Here are 11 crystals of space group P4mm with their density of states near the Fermi level, formation energy and maximum zone-centre phonon frequency without LO shift. These values come from PBEsol calculations run in Quantum ESPRESSO 7.5.

```
crystal    DOS within 0.2 eV of the Fermi level (states/eV per atom)  formation energy (eV/atom)  max. phonon at Γ, no LO shift (cm⁻¹)
NiPtSiGe                                                         0.3                      −0.421                                   397
NiPdSi2                                                          0.3                      −0.515                                   393
ZrHfTi2N4                                                        0.4                      −1.913                                   634
NiIrSi2                                                          0.4                      −0.553                                   407
VCdO3                                                            0.5                      −1.756                                   754
LiTiO3                                                           0.5                      −2.297                                   557
NaTiO3                                                           0.6                      −2.228                                   772
TiTaAlRh                                                         0.6                      −0.456                                   305
TiAlCoAg                                                         0.9                      −0.298                                   317
TiTaAlRu                                                         1.1                      −0.321                                   291
Co2NiPt                                                          1.1                       0.053                                   268
```

Looking down the columns, crystals with a higher maximum zone-centre phonon frequency without LO shift usually show a lower formation energy. VCdO3 and LiTiO3 go against the trend. The maximum zone-centre phonon frequency without LO shift is higher for VCdO3 (754 cm⁻¹ versus 557 cm⁻¹), but the formation energy of VCdO3 (−1.756 eV/atom) is higher than that of LiTiO3 (−2.297 eV/atom). Among the 3 crystals that contain oxygen, the mean maximum zone-centre phonon frequency without LO shift is 694 cm⁻¹. The remaining crystals give 376 cm⁻¹.